The table lists the maximum shift of a host atom, gap between filled and empty levels and defect formation energy of 8 point defects in crystals that contain sodium, calculated with PBEsol in Quantum ESPRESSO 7.5.

| crystal | crystal structure | defect | max. shift of a host atom (Å) | gap between filled and empty levels (eV) | defect formation energy (eV) |
|---|---|---|---|---|---|
| Na2SiO3 | Cmc2_1 | O vacancy (4-fold site), cell of 35 atoms | 0.31 | 3.4 | 5.800 |
| Na2Mn2SbAs | P4mm | Sb vacancy, cell of 23 atoms | 0.26 | 0.0 | 2.807 |
| Na3Cr3GeO8 | P2/m | Cr vacancy (site 2 of 2), cell of 29 atoms | 0.23 | 0.1 | 3.842 |
| Na5ReO6 | C2/m | Na vacancy (site 2 of 3), cell of 35 atoms | 0.20 | 0.1 | 3.734 |
| NaLiTaNbO6 | C2 | O vacancy (site 2 of 3), cell of 29 atoms | 0.20 | 1.0 | 5.774 |
| Na2Cd3S4 | P-43m | Na vacancy (site 2 of 2), cell of 35 atoms | 0.12 | 0.0 | 3.599 |
| NaZnAs | P4/nmm | Zn vacancy, +2.25% biaxial strain in the (001) plane, cell of 23 atoms | 0.11 | 0.0 | 1.284 |
| NaI | rock salt | I vacancy, cell of 31 atoms | 0.02 | 0.0 | 0.948 |

Of the crystals listed, the O vacancy in Na2SiO3 has the largest maximum shift of a host atom, at 0.31 Å, and the I vacancy in NaI the smallest, at 0.02 Å. In most cases, a crystal with a larger maximum shift of a host atom also has a higher defect formation energy. One exception is the Sb vacancy in Na2Mn2SbAs. It has a larger maximum shift of a host atom than the O vacancy in NaLiTaNbO6, 0.26 Å against 0.20 Å, but a lower defect formation energy, 2.807 eV against 5.774 eV. Crystals that contain oxygen, 4 in number, average 0.24 Å in maximum shift of a host atom. The remaining ones average 0.13 Å.